### Values of bulk modulus and transverse speed of sound obtained for crystals that contain gallium

The table below lists the bulk modulus and transverse speed of sound of 11 crystals that contain gallium, as calculated with HSE06 in VASP.

| crystal | bulk modulus (GPa) | transverse speed of sound (km/s) |
|---|---|---|
| Mg2Al3GaO8 (R-3m) | 199.3 | 5.033 |
| GaN (wurtzite) | 195.4 | 4.375 |
| Mg2AlGa3O8 (R-3m) | 191.3 | 4.338 |
| GaBiSO6 (P312) | 172.8 | 3.395 |
| GaBiSeO6 (P312) | 159.2 | 3.239 |
| GaP (wurtzite) | 88.9 | 3.725 |
| Al2GaAg3S6 (P31m) | 79.4 | 2.550 |
| AlGa2Ag3S6 (P31m) | 78.6 | 2.310 |
| Ga2SiS (I-42d) | 72.2 | 3.245 |
| Ga4Si2SeS (I-4) | 66.8 | 3.075 |
| GaCuSe2 (I-42d) | 65.3 | 2.386 |

The highest bulk modulus in the table was that of Mg2Al3GaO8 (199.3 GPa), and the lowest was that of GaCuSe2 (65.3 GPa). The table showed a tendency for the transverse speed of sound to be higher in crystals where the bulk modulus was higher. One exception was Al2GaAg3S6, whose bulk modulus of 79.4 GPa was higher than the 72.2 GPa of Ga2SiS, while its transverse speed of sound, 2.550 km/s, was lower than that of Ga2SiS, 3.245 km/s. A mean bulk modulus of 180.7 GPa was found for the 4 crystals that contain oxygen, against 92.4 GPa for the rest.